Crystals that contain tin: computed density, volume per atom and formation energy

Listed are 8 crystals that contain tin with their density, volume per atom and formation energy, all calculated with MACE-MPA-0 as implemented in MACE.

| crystal | density (g/cm³) | volume per atom (Å³) | formation energy (eV/atom) |
|---|---|---|---|
| Au2PdSn (P-6m2) | 11.78 | 21.82 | -0.02 |
| Cu3Pd3Sn2 (Pmm2) | 9.98 | 15.55 | -0.27 |
| Rh3Sn2S2 (R-3m) | 8.11 | 17.85 | -0.51 |
| ZrSnO4 (Pc) | 6.17 | 12.29 | -2.63 |
| GeSnTe2 (Cm) | 6.01 | 30.86 | -0.21 |
| ZrSiSn2O8 (C2/m) | 5.84 | 11.49 | -2.39 |
| Si4GeSnN8 (Pm) | 4.14 | 11.90 | -0.71 |
| MgSnS3 (Cm) | 3.51 | 22.66 | -0.67 |

The formation energy tends to follow the volume per atom: a larger volume per atom usually comes with a higher formation energy. MgSnS3 and Cu3Pd3Sn2 go against this tendency: MgSnS3 has the larger volume per atom (22.66 Å³ against 15.55 Å³), yet its formation energy is lower (-0.67 eV/atom against -0.27 eV/atom). GeSnTe2 has the largest volume per atom in the table (30.86 Å³), and ZrSiSn2O8 has the smallest volume per atom (11.49 Å³).